### A data brief on crystals that contain aluminium: elastic constant C11 and Debye temperature

The elastic constant C11 and Debye temperature shown for the following 9 crystals that contain aluminium were obtained by calculation, with vdW-DF-cx as the method and SIESTA 5.4.2 as the code.

| crystal | structure | C11 (GPa) | elastic Debye temperature (K) |
|---|---|---|---|
| KNaAl2Te4 | I422 | 36.5 | 197.6 |
| AlTlSb2 | P-4m2 | 72.6 | 188.9 |
| Al2SbAs | P-4m2 | 110.2 | 319.6 |
| Al3CuP2Te2 | P-4m2 | 119.1 | 319.7 |
| BaAlSiH | P3m1 | 132.8 | 387.8 |
| LiTiAlPd | F-43m | 176.9 | 504.8 |
| ScAl3 | Cu3Au type | 179.0 | 614.6 |
| AlN | wurtzite | 374.5 | 919.3 |
| Sc2AlInN4 | P4/mmm | 406.2 | 746.8 |

Crystals with a higher elastic constant C11 tend to have a higher Debye temperature as well. Compare AlTlSb2 with KNaAl2Te4: the elastic constant C11 is 72.6 GPa for AlTlSb2 and 36.5 GPa for KNaAl2Te4, so AlTlSb2 has the higher elastic constant C11. Its Debye temperature, however, is lower, 188.9 K against 197.6 K. The elastic constant C11 is highest for Sc2AlInN4 and lowest for KNaAl2Te4, with values of 406.2 GPa and 36.5 GPa.